### Point defects in crystals that contain niobium and their calculated outward shift of the neighbours, defect formation energy and maximum shift of a host atom

The table lists the outward shift of the neighbours, defect formation energy and maximum shift of a host atom of 12 point defects in crystals that contain niobium, calculated with PET-OMat-S in UPET.

| crystal | crystal structure | defect | mean outward shift of neighbours (Å) | defect formation energy (eV) | max. shift of a host atom (Å) |
|---|---|---|---|---|---|
| TiNbGe4 | Amm2 | Nb vacancy, cell of 29 atoms | -0.08 | 1.087 | 0.141 |
| Ti2NbAl12Mo | Pmmm | Al vacancy (site 3 of 6), cell of 31 atoms | -0.05 | 1.834 | 0.131 |
| TiNbSi4 | F222 | Ti vacancy, cell of 35 atoms | -0.04 | 4.059 | 0.114 |
| TaNb4N5 | P-6m2 | Ta-on-Nb antisite (site 1 of 2), cell of 40 atoms | -0.02 | -0.119 | 0.018 |
| TiNbAl2Ru4 | R-3m | Ti-on-Nb antisite, cell of 32 atoms | -0.01 | -0.429 | 0.018 |
| TaNbC | P3m1 | Ta-on-Nb antisite, cell of 27 atoms | -0.01 | -0.186 | 0.013 |
| Ta2NbC3 | I4/mmm | Nb-on-Ta antisite, cell of 30 atoms | 0.02 | 0.213 | 0.030 |
| Ti2TaNbSi8 | Cm | Nb-on-Ti antisite, cell of 24 atoms | 0.03 | 0.460 | 0.036 |
| Nb3CN2 | Immm | Nb vacancy (site 1 of 2), cell of 29 atoms | 0.04 | 1.687 | 0.227 |
| Hf2Nb3WN6 | P3m1 | Nb vacancy (site 2 of 3), cell of 47 atoms | 0.06 | 0.770 | 0.068 |
| Hf3TiNbC5 | R3m | C vacancy (site 4 of 5), cell of 29 atoms | 0.09 | 1.028 | 0.097 |
| KNaNbSbO6 | F-43m | Na-on-Nb antisite, cell of 40 atoms | 0.10 | 11.311 | 0.338 |

The defect formation energy of the Na-on-Nb antisite in KNaNbSbO6, 11.311 eV, is the highest defect formation energy in the set. At the other end lies the Ti-on-Nb antisite in TiNbAl2Ru4, with -0.429 eV. For the majority of entries, a larger maximum shift of a host atom is accompanied by a higher defect formation energy. The Nb vacancy in TiNbGe4 and the Ti vacancy in TiNbSi4 depart from this tendency. The Nb vacancy in TiNbGe4 has the larger maximum shift of a host atom (0.141 Å against 0.114 Å), yet its defect formation energy (1.087 eV) is lower than that of the Ti vacancy in TiNbSi4 (4.059 eV). The defects considered carry no charge, and the energies refer to exchange of atoms with the pure elements.